## Debye temperature, mean nearest-neighbour distance and Young's modulus for a set of crystals that contain phosphorus

We calculated the Debye temperature, mean nearest-neighbour distance and Young's modulus of 10 crystals that contain phosphorus with PET-MAD-S 1.6. The calculations used UPET. The table gives the results.

```
crystal             elastic Debye temperature (K)  mean nearest-neighbour distance (Å)  Young's modulus (GPa)
LuSbPNF2 (Pm)                                 224                                 2.14                  49.00
AlInB2P4 (Amm2)                               561                                 2.14                 165.86
Al4In2SbAs3P2 (Cm)                            324                                 2.46                  86.10
Sc3GaP4 (Cm)                                  269                                 2.47                  42.01
GaIn2BiP2 (P3m1)                              243                                 2.52                  72.03
TaP (I4_1md)                                  391                                 2.53                 247.19
GaIn4As2P3 (R3m)                              276                                 2.53                  77.69
AlGa2In3Sb4P2 (C2)                            252                                 2.58                  70.54
In5As3P2 (Imm2)                               248                                 2.59                  68.88
CaPb2P2 (P-3m1)                               165                                 2.81                  36.45
```

For Debye temperature, AlInB2P4 stands at the top with 561 K. CaPb2P2 stands at the bottom with 165 K. A trend links the two properties. When the Debye temperature is higher, the Young's modulus is usually higher as well. An exception is Sc3GaP4. Its Debye temperature of 269 K is higher than the 243 K of GaIn2BiP2. Its Young's modulus of 42.01 GPa is lower than the 72.03 GPa of GaIn2BiP2. The mean Debye temperature is 379 K among the 3 crystals that contain aluminium and 259 K among the remaining ones.